Maximum shift of a host atom, outward shift of the neighbours and defect formation energy of point defects in crystals that contain tin

The table lists maximum shift of a host atom, outward shift of the neighbours and defect formation energy for 14 point defects in crystals that contain tin, calculated with r2SCAN in VASP.

```json
[
  {"crystal": "Si3Ge3SnC", "crystal structure": "Pmm2", "defect": "Si-on-Sn antisite, cell of 32 atoms", "max. shift of a host atom (Å)": 0.2, "mean outward shift of neighbours (Å)": -0.2, "defect formation energy (eV)": -0.6},
  {"crystal": "InAg9AuSn", "crystal structure": "P4mm", "defect": "Au-on-Ag antisite (next to 8 Ag, 2 Au and 2 Sn), cell of 24 atoms", "max. shift of a host atom (Å)": 0.0, "mean outward shift of neighbours (Å)": 0.0, "defect formation energy (eV)": -0.1},
  {"crystal": "SiGe7Sn4", "crystal structure": "P3m1", "defect": "Ge-on-Sn antisite (site 1 of 4), cell of 36 atoms", "max. shift of a host atom (Å)": 0.2, "mean outward shift of neighbours (Å)": -0.1, "defect formation energy (eV)": -0.1},
  {"crystal": "PtSnSeS3", "crystal structure": "Ima2", "defect": "Se-on-S antisite (next to 2 Pt and 1 Sn), cell of 24 atoms", "max. shift of a host atom (Å)": 0.0, "mean outward shift of neighbours (Å)": 0.0, "defect formation energy (eV)": 0.1},
  {"crystal": "PbSnS2", "crystal structure": "Pmmm", "defect": "Sn-on-Pb antisite (site 1 of 2), cell of 24 atoms", "max. shift of a host atom (Å)": 0.0, "mean outward shift of neighbours (Å)": 0.0, "defect formation energy (eV)": 0.6},
  {"crystal": "SnGeSiC", "crystal structure": "P6_3mc", "defect": "Sn-on-Si antisite, cell of 32 atoms", "max. shift of a host atom (Å)": 0.2, "mean outward shift of neighbours (Å)": 0.2, "defect formation energy (eV)": 1.5},
  {"crystal": "SiGeSn", "crystal structure": "P3m1", "defect": "Si vacancy (next to 3 Ge and 1 Sn), cell of 23 atoms", "max. shift of a host atom (Å)": 0.5, "mean outward shift of neighbours (Å)": 0.0, "defect formation energy (eV)": 1.9},
  {"crystal": "Co3Sn2S2", "crystal structure": "R-3m", "defect": "Sn vacancy (6-fold site), cell of 27 atoms", "max. shift of a host atom (Å)": 0.2, "mean outward shift of neighbours (Å)": 0.1, "defect formation energy (eV)": 2.1},
  {"crystal": "InNi3Sn2", "crystal structure": "P6/mmm", "defect": "Sn vacancy, cell of 35 atoms", "max. shift of a host atom (Å)": 0.3, "mean outward shift of neighbours (Å)": 0.0, "defect formation energy (eV)": 2.1},
  {"crystal": "Ge4SnTe3Se2", "crystal structure": "Cm", "defect": "Te vacancy (site 1 of 3), cell of 29 atoms", "max. shift of a host atom (Å)": 1.1, "mean outward shift of neighbours (Å)": -0.3, "defect formation energy (eV)": 2.4},
  {"crystal": "Si5Ge3Sn2", "crystal structure": "Cm", "defect": "Sn vacancy (next to 4 Ge), cell of 29 atoms", "max. shift of a host atom (Å)": 0.5, "mean outward shift of neighbours (Å)": -0.4, "defect formation energy (eV)": 2.7},
  {"crystal": "Si3Ge2SnN8", "crystal structure": "Pm", "defect": "N vacancy (site 6 of 8), cell of 27 atoms", "max. shift of a host atom (Å)": 0.6, "mean outward shift of neighbours (Å)": 0.1, "defect formation energy (eV)": 3.4},
  {"crystal": "Si2GeSn", "crystal structure": "P-4m2", "defect": "Ge vacancy, cell of 31 atoms", "max. shift of a host atom (Å)": 0.4, "mean outward shift of neighbours (Å)": -0.3, "defect formation energy (eV)": 3.8},
  {"crystal": "Hf2SiSnO8", "crystal structure": "Cmm2", "defect": "O vacancy (site 4 of 4), cell of 23 atoms", "max. shift of a host atom (Å)": 0.4, "mean outward shift of neighbours (Å)": -0.1, "defect formation energy (eV)": 4.5}
]
```

The defect formation energy is highest for the O vacancy in Hf2SiSnO8, at 4.5 eV, and lowest for the Si-on-Sn antisite in Si3Ge3SnC, at −0.6 eV. A larger maximum shift of a host atom is mostly found in crystals whose defect formation energy is higher.

Compare the O vacancy in Hf2SiSnO8 and the Te vacancy in Ge4SnTe3Se2: the defect formation energy is higher for the O vacancy in Hf2SiSnO8 (4.5 eV, against 2.4 eV), but the maximum shift of a host atom is smaller (0.4 Å, against 1.1 Å). The tendency also fails for the Sn-on-Pb antisite in PbSnS2 and the Si-on-Sn antisite in Si3Ge3SnC. With 0.6 eV against −0.6 eV, the Sn-on-Pb antisite in PbSnS2 has the higher defect formation energy, while its maximum shift of a host atom is smaller: 0.0 Å against 0.2 Å. The defects are neutral. Their energies refer to atoms exchanged with the pure elements.